Listed below are 7 crystals of space group P4mm that contain oxygen with their density and band gap. All values were computed with TPSS using VASP 6.6.1.

| crystal | density (g/cm³) | band gap (eV) |
|---|---|---|
| RuWMoO9 | 5.3 | 0.000 |
| SnPbO3 | 9.0 | 1.421 |
| KNbO3 | 4.4 | 1.521 |
| TiGeO3 | 4.5 | 1.570 |
| RbNbO3 | 4.4 | 1.604 |
| PbTiO3 | 8.1 | 1.627 |
| BaTiO3 | 6.0 | 1.802 |

Within this set, the density does not follow the band gap in any recognizable way. RbNbO3 and PbTiO3 are close in band gap, at 1.604 eV and 1.627 eV, yet well apart in density, at 4.4 g/cm³ and 8.1 g/cm³.